**Calculated densities of crystals of space group R3**

Using UPET 0.3.1 with PET-OMat-S, densities were computed for 12 crystals of space group R3, and these values make up the table below. Unlike the other columns, the mean atomic mass comes from the chemical formula, not from the calculations.

```
crystal    density (g/cm³)  mean atomic mass (u)
Li7TaO6               4.10                  23.3
VCr2AlO6              4.60                  27.8
Zr3Si3N8              4.63                  33.6
ZrMn2SnO6             5.56                  41.6
MnCuGe2O6             5.64                  36.0
V2CoRuO6              5.65                  35.8
Al4Co3Ni              5.86                  42.9
AlIn3O6               6.49                  46.7
HfMnNi2O6             6.96                  44.7
Mn3CrGe4              7.59                  63.4
Hf2FeCuO6             8.01                  57.2
Pt4Bi7Sb             12.49                 197.1
```

The density ranges from 4.10 g/cm³ for Li7TaO6 up to 12.49 g/cm³ for Pt4Bi7Sb. Density and mean atomic mass tend to move together here, a higher density mostly coming with a higher mean atomic mass. V2CoRuO6 runs against this trend. Its density is higher than that of ZrMn2SnO6 (5.65 g/cm³ against 5.56 g/cm³), yet its mean atomic mass is lower (35.8 u against 41.6 u). Here density follows from two quantities, the mean atomic mass and the volume per atom. Dividing the first (in u) by the second (in Å³) and multiplying by 1.6605 yields g/cm³.

Keep in mind that some of these crystals exist only on paper, and calculations like these do not tell us whether all of them can be made.